Take 8 crystals of space group I4_1/amd that contain oxygen. Their band gap and mean nearest-neighbour distance were worked out with vdW-DF-C09 in SIESTA, and that is what the table shows. Keep in mind that the mean atomic mass is fixed by the formula and isn't calculated.

```
crystal  band gap (eV)  mean atomic mass (u)  mean nearest-neighbour distance (Å)
HfO2               4.3                    70                               2.0566
SnO2               0.9                    50                               2.0976
CaCu2O2            1.4                    40                               1.9354
TiO2               2.0                    27                               1.9340
SrCu2O2            1.7                    49                               1.9637
BaCu2O2            1.5                    59                               1.9926
ZrSiO4             4.6                    31                               1.7213
ZrO2               3.8                    41                               2.0725
```

Looking across the table, a larger mean nearest-neighbour distance tends to come with a higher mean atomic mass. Compare SnO2 with HfO2. The mean nearest-neighbour distance is larger for SnO2 (2.0976 Å against 2.0566 Å), but the mean atomic mass of SnO2 is lower (50 u against 70 u). The series CaCu2O2 1.9354 Å, SrCu2O2 1.9637 Å, BaCu2O2 1.9926 Å swaps a single element for the next one down its group, and the mean nearest-neighbour distance goes up each time. Of all the crystals here, the mean nearest-neighbour distance is largest for SnO2 (2.0976 Å) and smallest for ZrSiO4 (1.7213 Å).